For 8 crystals of space group P-3m1, the table gives the volume per atom and Young's modulus as calculated with PET-OMat-S in UPET.

<table>
<tr><th>crystal</th><th>volume per atom (Å³)</th><th>Young's modulus (GPa)</th></tr>
<tr><td>CdPb2Te2Se</td><td>31.307</td><td>37.35</td></tr>
<tr><td>CrGeTe2</td><td>25.840</td><td>62.23</td></tr>
<tr><td>CuPd3Sn4</td><td>20.368</td><td>55.27</td></tr>
<tr><td>InCu2Ag</td><td>16.584</td><td>53.20</td></tr>
<tr><td>Ta4V6GaSi</td><td>14.976</td><td>187.10</td></tr>
<tr><td>Hf2TiCrN4</td><td>10.915</td><td>323.31</td></tr>
<tr><td>FeCoSi</td><td>10.887</td><td>203.58</td></tr>
<tr><td>Na3As2PH18</td><td>9.505</td><td>19.14</td></tr>
</table>

The highest Young's modulus belongs to Hf2TiCrN4, with 323.31 GPa. At the other end, the Young's modulus of Na3As2PH18 is lowest, with 19.14 GPa. Across the table, the volume per atom does not follow the Young's modulus in any clear way.